### The formation energy and net spin moment per atom of crystals that contain titanium

The table covers 9 crystals that contain titanium. Its columns give the formation energy and net spin moment per atom. Every value comes from a calculation with PBE in VASP.

```
crystal    structure  formation energy (eV/atom)  net moment per atom (μB)
TiV2WSe8        C2/m                       -0.58                     0.288
Ti2VMoO8        Cmm2                       -2.56                     0.250
Ti3Co3B        Fd-3m                       -0.32                     0.247
Sc4TiMn24      I-43m                       -0.04                     0.214
Ti5Cr2Rh      I4/mcm                       -0.04                     0.129
TiRuO4        P2_1/c                       -1.82                     0.108
HfTi2VS8        Pmmm                       -1.08                     0.078
TiCr6Ge6      P6/mmm                       -0.12                     0.000
TiNb3Ni12       Pmm2                       -0.33                     0.000
```

The table shows no clear relation between the formation energy and the net spin moment per atom.

Some of these crystals exist only on paper. Calculations of this kind do not show which can be made.